# Calculated outward shift of the neighbours, maximum shift of a host atom and defect formation energy of cadmium vacancies

We calculated the outward shift of the neighbours, maximum shift of a host atom and defect formation energy of 12 cadmium vacancies. The calculations used PBE and were run in VASP 6.6.1.

| crystal | crystal structure | defect | mean outward shift of neighbours (Å) | max. shift of a host atom (Å) | defect formation energy (eV) |
|---|---|---|---|---|---|
| Cd2Sn3O8 | C2/m | Cd vacancy, cell of 25 atoms | 0.112 | 0.176 | 5.7 |
| MgZnCdO3 | Cm | Cd vacancy (site 2 of 2), cell of 35 atoms | 0.071 | 0.220 | 4.6 |
| AlInCdO4 | R3m | Cd vacancy, cell of 27 atoms | 0.044 | 0.127 | 4.5 |
| MgCdS2 | P3m1 | Cd vacancy, cell of 35 atoms | −0.028 | 0.102 | 4.2 |
| Cd7Se2S5 | R3m | Cd vacancy (site 4 of 7), cell of 41 atoms | −0.014 | 0.111 | 4.0 |
| In2CdS4 | spinel | Cd vacancy, cell of 27 atoms | −0.002 | 0.042 | 3.7 |
| MgZnCd2Se4 | I-4 | Cd vacancy (site 2 of 2), cell of 31 atoms | −0.033 | 0.079 | 3.4 |
| Cd4Hg2TeS5 | Cm | Cd vacancy (site 1 of 4), cell of 23 atoms | −0.051 | 0.206 | 3.4 |
| CdS | I-4m2 | Cd vacancy, −0.5% biaxial strain in the (001) plane, cell of 31 atoms | −0.077 | 0.079 | 2.8 |
| Cd8Te6SeS | Pmm2 | Cd vacancy (next to 1 Se and 3 Te), cell of 31 atoms | −0.236 | 0.293 | 2.7 |
| CdHg2Te2Se | P3m1 | Cd vacancy, cell of 23 atoms | −0.108 | 0.273 | 2.4 |
| Zn2CdTe3 | Cm | Cd vacancy (site 2 of 2), cell of 35 atoms | −0.271 | 0.335 | 2.2 |

In general, a larger outward shift of the neighbours goes with a higher defect formation energy. The Cd vacancy in In2CdS4 and the Cd vacancy in MgCdS2 go against this. The Cd vacancy in In2CdS4 has a larger outward shift of the neighbours (−0.002 Å against −0.028 Å), yet its defect formation energy is lower (3.7 eV against 4.2 eV). Of the crystals in the table, 4 contain tellurium. They average −0.167 Å in outward shift of the neighbours. The remaining crystals average 0.009 Å. Each defect is neutral. Its energy is given for atoms exchanged with the pure elements.